We calculated the mean nearest-neighbour distance and surface energy of 10 films that contain tungsten with PET-OMAD-S, using UPET 0.3.1, and collected the results in the table below.

| crystal | crystal structure | film | mean nearest-neighbour distance (Å) | surface energy (J/m²) |
|---|---|---|---|---|
| TiWO4(010) | Cmmm | 3.4 Å | 1.923 | 1.2 |
| WMoN2(10-10) | P-3m1 | 9.8 Å | 2.115 | 2.0 |
| WSiC2(11-20) | R3m | 6.2 Å | 1.878 | 2.2 |
| TiTaW2(010) | Cmm2 | 6.9 Å | 2.693 | 2.8 |
| TaNbW2(001) | C2/c | 6.9 Å | 2.694 | 2.9 |
| TaWMo(010) | Fmm2 | 9.2 Å | 2.693 | 3.0 |
| TiTa2W3(100) | P2/m | 8.4 Å | 2.628 | 3.2 |
| TiW7(010) | Cmmm | 8.9 Å | 2.671 | 3.3 |
| W2Mo(10-10) | CdI2 type | 7.7 Å | 2.579 | 3.7 |
| TiWC2(10-10) | R-3m | 4.4 Å | 2.004 | 3.7 |

For the mean nearest-neighbour distance, the range runs from 1.878 Å for WSiC2(11-20) up to 2.694 Å for TaNbW2(001). We see no clear link between the mean nearest-neighbour distance and the surface energy for these crystals.